Listed below are 8 crystals of space group R-3c with their volume per atom, lattice parameter c, density and isotopically pure lattice thermal conductivity at 300 K, as computed with PET-OMat-S in UPET.

| crystal | volume per atom (Å³) | c (Å) | density (g/cm³) | lattice thermal conductivity at 300 K, single isotopes (W/(m K)) |
|---|---|---|---|---|
| Al2S3 | 17.5 | 16.435 | 2.84 | 9.14 |
| CaGeO3 | 14.9 | 16.414 | 3.58 | 4.71 |
| MgCO3 | 9.6 | 15.186 | 2.90 | 14.82 |
| GaBO3 | 8.9 | 14.406 | 4.78 | 12.63 |
| LuBO3 | 11.3 | 16.190 | 6.86 | 8.31 |
| CaSiO3 | 14.2 | 16.508 | 2.71 | 5.74 |
| AlBO3 | 8.1 | 13.872 | 3.50 | 35.56 |
| Al2Se3 | 21.1 | 17.442 | 4.58 | 4.85 |

The isotopically pure lattice thermal conductivity at 300 K tends to fall as the lattice parameter c rises across the table. CaSiO3 and CaGeO3 are one exception. CaSiO3 has the larger lattice parameter c of the two, 16.508 Å compared with 16.414 Å, while its isotopically pure lattice thermal conductivity at 300 K, 5.74 W/(m K), is higher than that of CaGeO3, 4.71 W/(m K). The highest and lowest values of the isotopically pure lattice thermal conductivity at 300 K are those of AlBO3 (35.56 W/(m K)) and CaGeO3 (4.71 W/(m K)).